For 16 crystals that contain antimony, the volume per atom, maximum zone-centre phonon frequency without LO shift and formation energy were calculated in MACE at the MACE-MPA-0 level and are listed in the table.

| crystal | volume per atom (Å³) | max. phonon at Γ, no LO shift (cm⁻¹) | formation energy (eV/atom) |
|---|---|---|---|
| B5SbN6 (P3m1) | 7.3 | 1180.04 | −0.61 |
| LuSbO4 (I4_1/a) | 12.3 | 700.18 | −2.55 |
| K2TaSbO6 (Fm-3m) | 13.0 | 809.69 | −2.26 |
| TaSbO4 (Cmmm) | 14.1 | 672.94 | −2.23 |
| NbPb2SbO6 (P4/mmm) | 14.8 | 542.84 | −1.68 |
| CuSbTe2O8 (Pm) | 16.9 | 737.96 | −0.96 |
| Li3Sb (Fm-3m) | 17.6 | 335.27 | −0.64 |
| WMoSb2 (P-3m1) | 21.6 | 99.31 | 0.56 |
| Al2Ga4SbP5 (Cm) | 22.1 | 420.23 | −0.41 |
| Ga4SbAsP2 (R3m) | 23.6 | 352.60 | −0.30 |
| LaYCu2Sb4 (P4mm) | 24.2 | 160.56 | −0.68 |
| In3Ag3SnSb (Pmm2) | 24.3 | 134.60 | 0.06 |
| Zn4Bi3Sb (P-6m2) | 24.7 | 166.85 | 0.09 |
| AuPdSn4Sb4 (C222) | 26.2 | 117.59 | −0.09 |
| Al2SbAs (P-4m2) | 26.4 | 310.35 | −0.29 |
| Al2In4Sb3As3 (C2) | 30.4 | 314.70 | −0.21 |

The maximum zone-centre phonon frequency without LO shift mostly runs against the volume per atom. A crystal whose volume per atom is larger usually has a lower maximum zone-centre phonon frequency without LO shift. Al2In4Sb3As3 goes against this tendency. Its volume per atom is larger than that of WMoSb2 (30.4 Å³ against 21.6 Å³), yet its maximum zone-centre phonon frequency without LO shift is higher (314.70 cm⁻¹ against 99.31 cm⁻¹).

A further case is Al2SbAs against In3Ag3SnSb: volume per atom of 26.4 Å³ for Al2SbAs and 24.3 Å³ for In3Ag3SnSb, so Al2SbAs has the larger volume per atom, whereas the maximum zone-centre phonon frequency without LO shift of Al2SbAs is higher (310.35 cm⁻¹ against 134.60 cm⁻¹). Crystals that contain arsenic (3 of them) average 26.8 Å³ in volume per atom, compared with 18.4 Å³ for the remaining entries. At the two ends of the volume per atom range are Al2In4Sb3As3, with 30.4 Å³, and B5SbN6, with 7.3 Å³.